The following table presents the minimum direct gaps of 11 crystals that contain barium, as calculated with HSE06 using VASP. The calculations rest on crystal structures obtained beforehand by relaxation with PBEsol. Of the quantities listed, the mean atomic mass alone is taken from the formula and not from the calculations.

```
crystal             mean atomic mass (u)  minimum direct gap (eV)
Ba2YNbO6 (Fm-3m)                    55.2                     4.46
BaBrF (P4/nmm)                      78.7                     6.04
Ba2LaSbO6 (C2/m)                    63.1                     5.76
Ba2ZrHfO6 (P4/mmm)                  64.0                     5.11
BaSr2Zr3O9 (P-3m1)                  48.7                     5.08
BaCuSeF (P4/nmm)                    74.7                     2.53
BaHf2PbO6 (Pmm2)                    79.8                     4.98
Ba3Ti2O7 (Fmm2)                     51.6                     3.64
BaCaZr2O6 (Amm2)                    45.6                     5.36
BaO (rock salt)                     76.7                     3.32
BaTiO3 (P6_3/mmc)                   46.6                     3.31
```

In the present set, the mean atomic mass offers no clear indication of the minimum direct gap. The values of the minimum direct gap span the interval between 2.53 eV, found for BaCuSeF, and 6.04 eV, found for BaBrF.